### Work function and density of states near the Fermi level for a set of films that contain nitrogen

We calculated the work function and density of states near the Fermi level of 10 films that contain nitrogen with r2SCAN in VASP and give the results in the table.

```json
[
  {"crystal": "Zr2Ti2C3N(11-20)", "crystal structure": "R-3m", "film": "6.3 Å", "work function (eV)": 3.04, "DOS within 0.2 eV of the Fermi level (states/eV per atom)": 0.4},
  {"crystal": "WMoN2(11-20)", "crystal structure": "P-6m2", "film": "5.7 Å", "work function (eV)": 4.52, "DOS within 0.2 eV of the Fermi level (states/eV per atom)": 0.3},
  {"crystal": "TaMoCN(11-20)", "crystal structure": "P-6m2", "film": "5.8 Å", "work function (eV)": 3.86, "DOS within 0.2 eV of the Fermi level (states/eV per atom)": 0.5},
  {"crystal": "Nb3CN2(001)", "crystal structure": "Immm", "film": "14.1 Å", "work function (eV)": 3.19, "DOS within 0.2 eV of the Fermi level (states/eV per atom)": 0.4},
  {"crystal": "Ba6NO3F2(010)", "crystal structure": "C2/m", "film": "17.6 Å", "work function (eV)": 2.36, "DOS within 0.2 eV of the Fermi level (states/eV per atom)": 0.3},
  {"crystal": "Ta2N(11-20)", "crystal structure": "P-31m", "film": "7.9 Å", "work function (eV)": 3.93, "DOS within 0.2 eV of the Fermi level (states/eV per atom)": 0.5},
  {"crystal": "Ti2VMoN2(100)", "crystal structure": "Imm2", "film": "6.0 Å", "work function (eV)": 3.59, "DOS within 0.2 eV of the Fermi level (states/eV per atom)": 0.9},
  {"crystal": "HfN(10-10)", "crystal structure": "NiAs type", "film": "13.5 Å", "work function (eV)": 3.95, "DOS within 0.2 eV of the Fermi level (states/eV per atom)": 0.3},
  {"crystal": "TaMoN(110)", "crystal structure": "P4/nmm", "film": "6.5 Å", "work function (eV)": 3.78, "DOS within 0.2 eV of the Fermi level (states/eV per atom)": 0.5},
  {"crystal": "Ti2Mo2CN(010)", "crystal structure": "Imm2", "film": "6.3 Å", "work function (eV)": 3.91, "DOS within 0.2 eV of the Fermi level (states/eV per atom)": 0.8}
]
```

The work functions do not follow the densities of states near the Fermi level in any clear way in these data. The work function is largest for WMoN2(11-20) (4.52 eV) and smallest for Ba6NO3F2(010) (2.36 eV).